### Sheets that contain bismuth: ionisation energy and band gap

For 8 sheets that contain bismuth, I calculated the ionisation energy and band gap with HSE06+D3(BJ) in VASP 6.6.1. The results are in the table below. All structures had first been relaxed with PBE+D3(BJ), and the calculations were made on those.

```json
[
  {"crystal": "Bi3SbTe6", "form": "2 layers", "ionisation energy (eV)": 5.12, "band gap (eV)": 0.8},
  {"crystal": "BiSbBr6", "form": "2 layers", "ionisation energy (eV)": 7.25, "band gap (eV)": 3.1},
  {"crystal": "Bi2Se2S", "form": "single layer", "ionisation energy (eV)": 6.42, "band gap (eV)": 1.6},
  {"crystal": "Bi2Te3", "form": "3 layers", "ionisation energy (eV)": 5.15, "band gap (eV)": 0.8},
  {"crystal": "BiI3", "form": "2 layers", "ionisation energy (eV)": 6.96, "band gap (eV)": 3.1},
  {"crystal": "Bi2S3", "form": "parallel, S over a deeper S", "ionisation energy (eV)": 6.46, "band gap (eV)": 1.3},
  {"crystal": "BiSbS3", "form": "2 layers", "ionisation energy (eV)": 6.07, "band gap (eV)": 1.1},
  {"crystal": "BiSb3Te6", "form": "2 layers", "ionisation energy (eV)": 4.91, "band gap (eV)": 0.7}
]
```

The ionisation energy and the band gap tend to rise together: crystals with a higher ionisation energy mostly show a larger band gap. An exception can be seen in Bi2S3, whose ionisation energy (6.46 eV) is higher than that of Bi2Se2S (6.42 eV), while its band gap (1.3 eV) is smaller than that of Bi2Se2S (1.6 eV). Of the crystals in the table, 3 contain tellurium. Their mean ionisation energy is 5.06 eV, while that of the others is 6.63 eV.